Crystals that contain magnesium: mean nearest-neighbour distance, band gap and density

The following table covers 12 crystals that contain magnesium. Their mean nearest-neighbour distance, band gap and density are not measured values but results of rSCAN calculations that I carried out with VASP.

```
crystal               mean nearest-neighbour distance (Å)  band gap (eV)  density (g/cm³)
LaMg (CsCl type)                                   3.4394          0.000            4.327
YMg (CsCl type)                                    3.2977          0.000            3.405
Mg3Sb (Cu3Au type)                                 3.1633          0.000            3.611
Mg2GaTl (F-43m)                                    3.0860          0.000            5.922
MgZnAg2 (Heusler)                                  2.7784          0.000            7.679
LiMgP (half-Heusler)                               2.5859          1.880            1.940
MgS (P6_3mc)                                       2.4432          4.125            2.081
MgBe2As2 (P-3m1)                                   2.3868          0.793            4.034
MgBe2P2 (P-3m1)                                    2.2950          1.024            2.444
MgZnO2 (R3m)                                       1.9643          2.225            4.291
Mg2C3 (C2/m)                                       1.6825          1.816            2.617
Mg2C3 (Pnnm)                                       1.6663          1.977            2.267
```

Where one crystal has a larger band gap than another, its mean nearest-neighbour distance is in most cases smaller. Compared with Mg2C3 (C2/m), MgS has a larger band gap, 4.125 eV against 1.816 eV. Its mean nearest-neighbour distance, however, is larger: 2.4432 Å for MgS and 1.6825 Å for Mg2C3 (C2/m).